Calculated surface energy and mean nearest-neighbour distance of films that contain nitrogen

The table below lists the surface energy and mean nearest-neighbour distance of 9 films that contain nitrogen, all of which I calculated with PET-OMat-S in UPET.

| crystal | crystal structure | film | surface energy (J/m²) | mean nearest-neighbour distance (Å) |
|---|---|---|---|---|
| Zr3CN2(001) | I4/mmm | 14.0 Å | 0.974 | 2.28 |
| Hf4CN2(100) | I4/mmm | 8.9 Å | 1.557 | 2.21 |
| ZrHfN2(001) | Pmmn | 5.5 Å | 1.412 | 2.21 |
| WMoN2(11-20) | P6_3/mmc | 7.0 Å | 2.026 | 2.11 |
| TiN(001) | rock salt | 19.1 Å | 1.103 | 2.10 |
| Sc4AlN5(100) | I4/m | 6.9 Å | 1.474 | 2.06 |
| HfVN2(11-20) | P-6m2 | 7.1 Å | 1.365 | 2.01 |
| Sc2Al3InN6(10-10) | P31m | 9.8 Å | 1.321 | 1.92 |
| NaPN2(110) | I-42d | 10.5 Å | 1.382 | 1.81 |

Of all the crystals in the table, Zr3CN2(001) has the largest mean nearest-neighbour distance (2.28 Å) and NaPN2(110) the smallest (1.81 Å). The surface energy and the mean nearest-neighbour distance do not seem to be related in any clear way here.